# Table of change in volume per atom and substitution energy for point defects in crystals that contain germanium

The calculations used PBE as implemented in CP2K. They were carried out for 13 point defects in crystals that contain germanium. The table gives the resulting change in volume per atom and substitution energy.

| crystal | crystal structure | defect | change in volume (%) | substitution energy (eV) |
|---|---|---|---|---|
| SiGe4Sn3 | P3m1 | In-doped, cell of 32 atoms | 1.726 | -0.14 |
| Ge15Sn | Cm | B-doped, cell of 32 atoms | -3.425 | 0.98 |
| Si3Ge4Sn | R3m | In-doped, cell of 32 atoms | -0.316 | 0.10 |
| SiGe5 | R3 | In-doped, cell of 24 atoms | 2.495 | 0.50 |
| Ge | P6_3/mmc | In-doped, cell of 36 atoms | 1.146 | 0.65 |
| Si2GeSn | R3m | Sb-doped, cell of 28 atoms | -0.050 | 0.42 |
| Si3GeO8 | P2/m | Al-doped, cell of 48 atoms | 0.904 | 0.37 |
| ZrPtGe | half-Heusler | Ta-doped, cell of 24 atoms | -0.674 | 2.31 |
| Si2Ge | P3m1 | As-doped, cell of 24 atoms | 0.570 | 0.41 |
| GeSn | zinc blende | Ga-doped, cell of 32 atoms | -1.469 | -0.09 |
| SiGe2Sn | P3m1 | Al-doped, cell of 36 atoms | 0.274 | -0.35 |
| Si4Ge3Sn | P3m1 | B-doped, cell of 32 atoms | -3.006 | 0.92 |
| SiGe | P-3m1 | Pb-doped, cell of 32 atoms | 2.283 | 1.32 |

The substitution energies and the changes in volume per atom of these crystals appear unrelated. The change in volume per atom ranges from -3.425 % for B-doped Ge15Sn to 2.495 % for In-doped SiGe5.

The defects are neutral. Their energies refer to atoms exchanged with the pure elements.